Calculations with r2SCAN in VASP 6.6.1 give the mean nearest-neighbour distance and formation energy of the 7 crystals that contain molybdenum listed below.

```
crystal,mean nearest-neighbour distance (Å),formation energy (eV/atom)
Ta2Mo2Si5Ge3 (Amm2),2.655,-0.2612
NbCrMo (Imma),2.656,0.1569
TaWMoP3 (Amm2),2.474,-0.6993
K2ZrMoO6 (P4/mmm),2.136,-2.6022
NbMo3 (Cmmm),2.722,-0.0623
ZrMoN2 (P-6),2.100,-1.2127
AlWMo2 (Imm2),2.663,-0.0726
```

As a rule, though not without exceptions, a higher formation energy goes with a larger mean nearest-neighbour distance in this table. NbCrMo and NbMo3 go against the tendency. With 0.1569 eV/atom against -0.0623 eV/atom, the formation energy of NbCrMo is higher, while its mean nearest-neighbour distance, 2.656 Å, is smaller than that of NbMo3, 2.722 Å.